Calculated values of distance to the site's neighbours and substitution energy for tin-doped crystals

The following table gives calculated values of the distance to the site's neighbours and substitution energy for 16 tin-doped crystals. All calculations were carried out with PET-OMat-S in UPET 0.3.1.

```
crystal,crystal structure,defect,mean distance to neighbours (Å),substitution energy (eV)
AlGa2As3,Imm2,"Sn-doped, cell of 30 atoms",2.6502,0.9
ScAlN2,P-3m1,"Sn-doped, cell of 48 atoms",2.2100,5.3
Ga2In2SbAs3,R3m,"Sn-doped, cell of 32 atoms",2.6799,0.5
TiH2,fluorite,"Sn-doped, cell of 48 atoms",2.4207,3.8
In2BiSb,–,"Sn-doped, sheet, cell of 24 atoms",3.1730,0.2
W3MoSi8,C2/m,"Sn-doped, cell of 36 atoms",2.7201,2.2
InAlN2,P3m1,"Sn-doped, +1.6% biaxial strain in the (0001) plane, cell of 36 atoms",2.1383,3.0
Sc2Si2O7,Fd-3m,"Sn-doped, cell of 44 atoms",2.1163,7.0
Ga2AsP,P3m1,"Sn-doped, cell of 36 atoms",2.5751,1.6
GaInSbAs,R3m,"Sn-doped, cell of 28 atoms",2.7464,0.6
Ag3AsO4,P-43n,"Sn-doped, cell of 32 atoms",1.9934,0.9
Ge3N4,Fd-3m,"Sn-doped, cell of 28 atoms",2.1297,1.1
TaPO5,C2/c,"Sn-doped, cell of 28 atoms",1.9413,5.4
Al5Mo,P6_322,"Sn-doped, cell of 36 atoms",2.8569,1.2
Li3PO4,Pmn2_1,"Sn-doped, cell of 32 atoms",1.9787,7.0
Ga5InAs3P3,Pm,"Sn-doped, cell of 24 atoms",2.6030,1.6
```

In most cases, a crystal with a higher substitution energy than another had a smaller distance to the site's neighbours. This did not hold for Sn-doped W3MoSi8 and Sn-doped Ag3AsO4. The substitution energy of Sn-doped W3MoSi8 was higher (2.2 eV against 0.9 eV), while its distance to the site's neighbours was larger (2.7201 Å against 1.9934 Å). A further exception was Sn-doped TiH2. Its substitution energy (3.8 eV) was higher than that of Sn-doped Ge3N4 (1.1 eV), yet its distance to the site's neighbours (2.4207 Å) was larger than the 2.1297 Å found for Sn-doped Ge3N4. The mean distance to the site's neighbours was 2.0074 Å for the 4 crystals that contain oxygen and 2.5753 Å for the others. Of all the crystals listed, Sn-doped In2BiSb had the largest distance to the site's neighbours and Sn-doped TaPO5 the smallest.